# Calculated mean nearest-neighbour distance, density of states near the Fermi level and band gap, crystals that contain gallium

Calculated values of mean nearest-neighbour distance, density of states near the Fermi level and band gap for 12 crystals that contain gallium are given below. All runs used LDA in GPAW 26.7.0.

```
crystal,mean nearest-neighbour distance (Å),DOS within 0.2 eV of the Fermi level (states/eV per atom),band gap (eV)
GaAu (P4/nmm),2.5732,0.29,0.000
Ga3Rh (Cu3Au type),2.7287,0.56,0.000
LiGa2Ir (Heusler),2.5862,0.38,0.000
Ga2Au (antifluorite),2.6152,0.30,0.000
AlGaAsN (P3m1),2.0460,0.14,0.000
ScGaPd2 (Heusler),2.6986,0.48,0.000
GaSb (CsCl type),3.0382,0.52,0.000
TiGa2Ag (P-6m2),2.7177,0.53,0.000
Nb2GaC (P6_3/mmc),2.3095,0.41,0.000
LaGa3Pd (I-4m2),2.6478,0.41,0.000
GaSe (I4/mmm),2.4883,0.24,0.000
GaInSbAs (P3m1),2.5301,0.12,0.000
```

Crystals with a larger mean nearest-neighbour distance mostly had a higher density of states near the Fermi level as well. Against this tendency, the density of states near the Fermi level of GaAu (0.29 states/eV per atom) was lower than that of Nb2GaC (0.41 states/eV per atom), even though GaAu had the larger mean nearest-neighbour distance (2.5732 Å against 2.3095 Å). GaSb came out with the largest mean nearest-neighbour distance (3.0382 Å), while AlGaAsN had the smallest mean nearest-neighbour distance (2.0460 Å).